Computed volume per atom, density and density of states near the Fermi level across crystals that contain aluminium

Below are 7 crystals that contain aluminium with their volume per atom, density and density of states near the Fermi level, as calculated using Quantum ESPRESSO with vdW-DF-cx. The mean atomic mass is not a calculated result. It follows directly from the formula.

| crystal | structure | mean atomic mass (u) | volume per atom (Å³) | density (g/cm³) | DOS within 0.2 eV of the Fermi level (states/eV per atom) |
|---|---|---|---|---|---|
| Al4PN3 | Amm2 | 23 | 12.774 | 2.940 | 0.1 |
| MgAl | P4/mmm | 26 | 19.116 | 2.228 | 0.4 |
| TiAl | P4/mmm | 37 | 15.838 | 3.924 | 0.9 |
| ZrAl | P4/mmm | 59 | 18.850 | 5.206 | 0.7 |
| AlWN2 | P3m1 | 60 | 11.087 | 8.943 | 0.7 |
| HfAl | P4/mmm | 103 | 18.273 | 9.336 | 0.7 |
| TaAl | P4/mmm | 104 | 16.398 | 10.528 | 0.4 |

Of all entries, MgAl has the largest volume per atom at 19.116 Å³, while AlWN2 has the smallest at 11.087 Å³. Sorting by volume per atom does not bring the densities into any recognisable pattern. For reference, density equals mean atomic mass over volume per atom. Taking mass in u and volume in Å³, a factor of 1.6605 converts the result to g/cm³. Along the series TiAl 15.838 Å³, ZrAl 18.850 Å³, HfAl 18.273 Å³, one element moves down its group, but the volume per atom neither rises nor falls all the way.